### Fermi velocity and maximum atomic spin moment of crystals that contain nickel

The table below lists the Fermi velocity and maximum atomic spin moment of 13 crystals that contain nickel, which I calculated with revTPSS in VASP. Before these runs, the structures had already been relaxed with PBE.

| crystal | structure | mean Fermi velocity (×10⁵ m/s) | max. spin moment of an atom (μB) |
|---|---|---|---|
| MnCoNi | P3m1 | 2.138 | 2.71 |
| Fe2CoNi | P-6m2 | 2.373 | 2.52 |
| NiCu | C2/m | 2.450 | 0.26 |
| CoNiPd | P-6m2 | 2.486 | 2.02 |
| FeCoNi | I4mm | 2.778 | 2.68 |
| AlCoNi | P3m1 | 2.824 | 1.32 |
| NiPdPt2 | Pmmm | 2.907 | 0.90 |
| FeCoNi | P3m1 | 2.991 | 2.65 |
| CoNiPt2 | Pmmm | 3.158 | 2.00 |
| FeNi | C2/m | 3.236 | 2.69 |
| FeNi | WC type | 3.414 | 2.60 |
| FeNi | R-3m | 3.459 | 2.62 |
| Al2CoNi | P4/mmm | 5.543 | 0.60 |

MnCoNi had the largest maximum atomic spin moment in the table (2.71 μB), and NiCu had the smallest maximum atomic spin moment (0.26 μB). There was no clear trend between the Fermi velocity and the maximum atomic spin moment in this set. The 6 crystals that contain iron had a mean maximum atomic spin moment of 2.63 μB, against 1.40 μB for the rest. Similar Fermi velocity did not mean similar maximum atomic spin moment here: NiCu and CoNiPd had 2.450 ×10⁵ m/s and 2.486 ×10⁵ m/s, but 0.26 μB and 2.02 μB.